Calculated values of substitution energy and density of states near the Fermi level are tabulated for 10 point defects in crystals that contain tin. The method is r2SCAN+D3(BJ) and the program VASP 6.6.1.

```
crystal,crystal structure,defect,substitution energy (eV),DOS within 0.4 eV of the Fermi level (states/eV per atom)
PtSnSe4,P2/m,"Zr-doped, cell of 24 atoms",-2.54,0.1
GeSn2Se6,P-3m1,"Nb-doped, cell of 36 atoms",-1.04,0.2
CdSn5O6,Pmm2,"F-doped, cell of 24 atoms",-0.68,0.1
TiSnTe2S2,P3m1,"Cl-doped, cell of 24 atoms",-0.04,0.4
VSnSe2S2,P-3m1,"In-doped, cell of 24 atoms",0.31,0.5
SnTeS,P3m1,"Sb-doped, cell of 24 atoms",0.51,0.4
WMo2SnTe8,Pm,"Sb-doped, cell of 24 atoms",0.72,0.4
SnO,P4/nmm,"Bi-doped, cell of 32 atoms",1.50,0.1
TiSnSe4,P2/m,"P-doped, cell of 24 atoms",1.54,0.2
PtSnSe3S,P3m1,"P-doped, cell of 24 atoms",1.58,0.1
```

The substitution energy ranges from -2.54 eV for Zr-doped PtSnSe4 to 1.58 eV for P-doped PtSnSe3S. No consistent trend connects the substitution energy with the density of states near the Fermi level in the table.